For 9 films with (001) faces, this entry gives density of states near the Fermi level and net spin moment per atom as obtained from PBEsol calculations in VASP. The geometries used here come from an earlier relaxation with PBE.

```
crystal,crystal structure,film,DOS within 0.2 eV of the Fermi level (states/eV per atom),net moment per atom (μB)
MnSi(001),P2_13,6.8 Å,0.62,0.864
Fe(001),bcc,12.7 Å,1.18,2.473
Cr3SbP2(001),–,"9 Å, Sb at the surface",0.82,0.472
NiRh2(001),–,"12 Å, Ni at the surface",1.69,0.331
MnNi2Ge2(001),Cmcm,9.9 Å,0.61,0.653
Mn2As(001),P4/nmm,19.0 Å,0.92,1.711
FeSb2(001),Pnnm,8.3 Å,0.99,0.534
MnP(001),Pnma,11.7 Å,0.59,0.843
SrMgFeO4(001),–,"12 Å, Mg at the surface",0.18,0.453
```

In this set, the density of states near the Fermi level does not follow the net spin moment per atom in any recognizable way.